### Films with (010) faces, surface energy and density of states near the Fermi level

Table of surface energy and density of states near the Fermi level for 10 films with (010) faces. The calculations were done in VASP 6.6.1 with PBEsol.

\begin{tabular}{lrrrr}
\hline
crystal & crystal structure & film & surface energy (J/m²) & DOS within 0.2 eV of the Fermi level (states/eV per atom) \\
\hline
TiAl2N3(010) & Pmmn & 4.1 Å & 1.649 & 0.3 \\
ZrGe2(010) & Cmcm & 14.9 Å & 1.448 & 0.3 \\
ZrVSe4(010) & Pc & 19.0 Å & 0.949 & 0.4 \\
AuSn2Sb2(010) & Aea2 & 13.1 Å & 0.334 & 0.4 \\
ZrSi(010) & Pnma & 7.5 Å & 2.042 & 0.5 \\
TiGe2(010) & Fddd & 6.4 Å & 1.480 & 0.5 \\
Al3CoRhRu(010) & Amm2 & 6.2 Å & 2.492 & 0.8 \\
HfTiGe2(010) & Amm2 & 5.7 Å & 1.803 & 0.9 \\
TaW(010) & Cmm2 & 4.6 Å & 3.057 & 1.3 \\
NiPtRu2(010) & Cm & 6.6 Å & 2.918 & 1.7 \\
\hline
\end{tabular}

Roughly speaking, density of states near the Fermi level follows surface energy: a higher surface energy mostly goes with a higher density of states near the Fermi level. Compare TiAl2N3(010) with ZrVSe4(010): surface energy is 1.649 J/m² and 0.949 J/m², density of states near the Fermi level is 0.3 states/eV per atom and 0.4 states/eV per atom. So TiAl2N3(010) has the higher surface energy but the lower density of states near the Fermi level. Likewise for ZrGe2(010) and AuSn2Sb2(010): with 1.448 J/m² against 0.334 J/m², ZrGe2(010) has the higher surface energy, yet ZrGe2(010) is the one whose density of states near the Fermi level is lower (0.3 states/eV per atom vs. 0.4 states/eV per atom). If we group the 3 crystals that contain zirconium on their own, their density of states near the Fermi level averages 0.4 states/eV per atom. The others average 0.8 states/eV per atom.